Band gap and lattice parameter c: crystals of space group Pnma that contain iodine

Below are 7 crystals of space group Pnma that contain iodine, each with its band gap and lattice parameter c as calculated with PBE+D3(BJ) in VASP.

| crystal | band gap (eV) | c (Å) |
|---|---|---|
| MoAsI | 0.000 | 12.324 |
| AsSI | 1.256 | 9.932 |
| SbSeI | 1.311 | 10.393 |
| BiSeI | 1.460 | 10.508 |
| SbSI | 1.558 | 10.104 |
| BiSI | 1.734 | 10.194 |
| BaI2 | 3.288 | 10.637 |

Knowing the band gap of a crystal in this table tells us little about its lattice parameter c. In AsSI 9.932 Å, SbSI 10.104 Å, BiSI 10.194 Å, one element moves down its group and the lattice parameter c increases step by step.